For 11 point defects in crystals that contain lanthanum, I calculated the change in volume per atom and gap between filled and empty levels with PBEsol as implemented in VASP 6.6.1. The results are collected in the following table.

\begin{tabular}{lrrrr}
\hline
crystal & crystal structure & defect & change in volume (\%) & gap between filled and empty levels (eV) \\
\hline
La2SiO5 & P2\_1/c & Ge-doped, cell of 32 atoms & 0.94 & 4.443 \\
LaYTa2O8 & C2 & Nb-doped, cell of 24 atoms & -0.01 & 3.701 \\
La2Ti2SiO9 & C2/m & Sc-doped, cell of 28 atoms & -1.16 & 2.674 \\
LaCO & C2/m & B-doped, cell of 24 atoms & 0.29 & 0.560 \\
LaCuSeO & P4/nmm & Ti-doped, cell of 32 atoms & -1.72 & 0.463 \\
LaYO3 & P3m1 & Pb-doped, cell of 30 atoms & 1.00 & 0.108 \\
LaNbO4 & I4\_1/a & 25\% Ce & -0.85 & 0.097 \\
NaLaTi2O6 & I-42m & 25\% Nb & 2.36 & 0.000 \\
La2TiZnO6 & R-3 & Ba-doped, cell of 30 atoms & 0.81 & 0.000 \\
LaYAl2O6 & R32 & Sr-doped, cell of 40 atoms & 0.70 & 0.000 \\
LaAl2BiO6 & R32 & Mg-doped, cell of 40 atoms & -1.10 & 0.000 \\
\hline
\end{tabular}

The gaps between filled and empty levels show no clear dependence on the changes in volume per atom in this table.